Calculated density and volume per atom of crystals that contain gallium

Calculated values of the density and volume per atom follow for 9 crystals that contain gallium. The method is PET-MAD-S 1.6, and the program is UPET. The mean atomic mass comes from the formula alone, not from the calculations.

```
crystal    structure  density (g/cm³)  volume per atom (Å³)  mean atomic mass (u)
GaAl3N4           Cc            4.025                  10.7                 25.84
YGaH2S2         Pmm2            4.509                  13.8                 37.46
GaInO3            R3            6.704                  11.5                 46.51
Ga2InBP4        P3m1            4.185                  19.3                 48.62
AlGa3SbP5        R3m            3.850                  22.1                 51.28
Ga5AsP4        I-4m2            4.388                  20.7                 54.74
GaCdCu          Pmmm            7.603                  17.9                 81.89
GaAg3           R-3m            9.588                  17.0                 98.33
GaInBi2          R3m            7.094                  35.3                150.63
```

The largest volume per atom belongs to GaInBi2 (35.3 Å³), the smallest volume per atom to GaAl3N4 (10.7 Å³). In most cases, a crystal whose mean atomic mass is higher also has a larger volume per atom. Compare GaAg3 with AlGa3SbP5: the mean atomic mass is 98.33 u and 51.28 u, so GaAg3 has the higher mean atomic mass. The volume per atom of GaAg3 (17.0 Å³) is nevertheless smaller than that of AlGa3SbP5 (22.1 Å³). It should be kept in mind that these calculations do not decide whether all of the crystals can be made, and that some exist only on paper.